Below are the densities of states near the Fermi level of 8 crystals that contain gallium. These were computed, not measured. We used PBE+D3 as run in GPAW. Before these calculations, the structures were relaxed with PBEsol. The mean atomic mass was not a result of the calculations. It followed from the formula.

<table>
<tr><th>crystal</th><th>structure</th><th>mean atomic mass (u)</th><th>DOS within 0.2 eV of the Fermi level (states/eV per atom)</th></tr>
<tr><td>Ga4Sn3Pb</td><td>I-42m</td><td>105.3</td><td>0.49</td></tr>
<tr><td>Ga2In2Te3Se</td><td>Pmm2</td><td>103.9</td><td>0.40</td></tr>
<tr><td>GaAgTeSe</td><td>P3m1</td><td>96.0</td><td>0.36</td></tr>
<tr><td>Ga2InSb2As</td><td>I-4m2</td><td>95.5</td><td>0.38</td></tr>
<tr><td>LaGaAs</td><td>I-4m2</td><td>94.5</td><td>0.29</td></tr>
<tr><td>GaIn2Sb2N</td><td>I-4m2</td><td>92.8</td><td>0.34</td></tr>
<tr><td>AlGaCu6</td><td>Pmm2</td><td>59.7</td><td>0.31</td></tr>
<tr><td>Ga2CO</td><td>P3m1</td><td>41.9</td><td>0.12</td></tr>
</table>

A higher density of states near the Fermi level generally went with a higher mean atomic mass. This was a tendency, not a strict rule. Ga2InSb2As went against this. Its density of states near the Fermi level was higher than that of GaAgTeSe (0.38 states/eV per atom against 0.36 states/eV per atom). Yet its mean atomic mass was lower: 95.5 u against 96.0 u. Ga4Sn3Pb had the highest density of states near the Fermi level in the table, 0.49 states/eV per atom. Ga2CO had the lowest, 0.12 states/eV per atom.